## Computed band gaps for crystals that contain cadmium

We calculated the band gaps of 10 crystals that contain cadmium with HSE06 in the unnamed code, and the results are listed below. The structures used here come from an earlier relaxation with PBE. The mean atomic mass is included for reference and follows from the formula alone.

| crystal | structure | band gap (eV) | mean atomic mass (u) |
|---|---|---|---|
| Cd2As2O7 | C2/m | 3.39 | 44 |
| ZnCdP4 | F222 | 1.56 | 50 |
| Cd3HgO4 | C2/m | 1.14 | 75 |
| ZnCdSe2 | R3m | 1.60 | 84 |
| ZnCdSe2 | Pmn2_1 | 1.71 | 84 |
| Zn4Cd3HgSe8 | R3m | 1.32 | 89 |
| Zn3CdTe2Se2 | Fmm2 | 1.61 | 90 |
| CdAs | NiAs type | 0.00 | 94 |
| CdHgS2 | R3m | 1.03 | 94 |
| CdHgTeS | R3m | 0.00 | 118 |

As a rule of thumb, the mean atomic mass tends to be lower where the band gap is larger. There are exceptions. Not all crystals follow this pattern. The band gap is larger for Zn3CdTe2Se2 (1.61 eV) than for Cd3HgO4 (1.14 eV), whereas the mean atomic mass of Zn3CdTe2Se2 (90 u) is higher than that of Cd3HgO4 (75 u).